# Table: distance to the site's neighbours, substitution energy and change in volume per atom of chlorine-doped crystals

The table below lists 9 chlorine-doped crystals with their distance to the site's neighbours, substitution energy and change in volume per atom. All values were calculated with SevenNet-0 in SevenNet.

| crystal | crystal structure | defect | mean distance to neighbours (Å) | substitution energy (eV) | change in volume (%) |
|---|---|---|---|---|---|
| Ag2O | Pn-3m | Cl-doped, cell of 24 atoms | 2.5350 | 0.763 | 5.9 |
| Ba2ZrTiO6 | P4mm | Cl-doped, cell of 40 atoms | 2.4753 | 3.171 | 4.6 |
| MgZn5O6 | P3m1 | Cl-doped, cell of 36 atoms | 2.4380 | 1.983 | 3.6 |
| Ba2ZrSnO6 | P4/mmm | Cl-doped, cell of 40 atoms | 2.4814 | 2.586 | 3.2 |
| Ba2ScTaO6 | Amm2 | Cl-doped, cell of 30 atoms | 2.5022 | 2.609 | 3.1 |
| La2O3 | C2/m | Cl-doped, −4.5% biaxial strain in the (11-20) plane, cell of 25 atoms | 2.9690 | 2.845 | 2.0 |
| GaP | zinc blende | Cl-doped, cell of 32 atoms | 2.6982 | -0.026 | 0.8 |
| ZnS | P6_3mc | Cl-doped, cell of 48 atoms | 2.5448 | 0.167 | 0.5 |
| Si | Cmcm | Cl-doped, cell of 60 atoms | 2.7740 | -0.293 | -0.1 |

Looking at the distance to the site's neighbours column, the values range from 2.4380 Å for Cl-doped MgZn5O6 up to 2.9690 Å for Cl-doped La2O3. In most cases, the crystal with the larger change in volume per atom has the smaller distance to the site's neighbours. An exception: Cl-doped Ag2O has a change in volume per atom of 5.9 % and Cl-doped MgZn5O6 one of 3.6 %, so the change in volume per atom of Cl-doped Ag2O is larger. Even so, the distance to the site's neighbours of Cl-doped Ag2O (2.5350 Å) is larger than that of Cl-doped MgZn5O6 (2.4380 Å). Among the entries, 3 crystals contain barium. Their distance to the site's neighbours averages 2.4863 Å, and that of the other crystals 2.6598 Å.

These are neutral defects. Their energies are calculated for atoms exchanged with the pure elements.